### Table of calculated lattice thermal conductivity at 300 K, band gap, density and volume per atom for crystals that contain phosphorus

Calculations with r2SCAN, carried out in the unnamed code, provided the lattice thermal conductivity at 300 K, band gap, density and volume per atom of the 10 crystals that contain phosphorus given in the table.

```
crystal     structure  lattice thermal conductivity at 300 K (W/(m K))  band gap (eV)  density (g/cm³)  volume per atom (Å³)
GaInSbP          P3m1                                                9           0.00            5.110                 27.40
In2AsP          I-42d                                               40           0.54            5.144                 27.08
In3AsP2         P-4m2                                               32           0.68            5.001                 26.64
Ga5Sb3P2          R3m                                               18           0.00            5.090                 25.31
GaIn5AsP5        Pmm2                                               24           0.89            4.794                 25.22
Ga3BiP2          P3m1                                               10           0.00            5.582                 23.80
Ga3InAs2P2       P3m1                                               19           0.56            4.873                 22.82
AlGa5As2P4       P3m1                                               28           0.72            4.203                 21.38
GaAlP2         Pmn2_1                                               47           1.85            3.225                 20.42
Al3BAsP3         Pmm2                                               27           1.09            2.875                 18.74
```

In general, a higher density is accompanied by a smaller band gap. One deviation from the trend is found when In2AsP is compared with Ga5Sb3P2: with a higher density (5.144 g/cm³ against 5.090 g/cm³), In2AsP nevertheless has a band gap that is larger (0.54 eV against 0.00 eV). The density is highest for Ga3BiP2 (5.582 g/cm³) and lowest for Al3BAsP3 (2.875 g/cm³).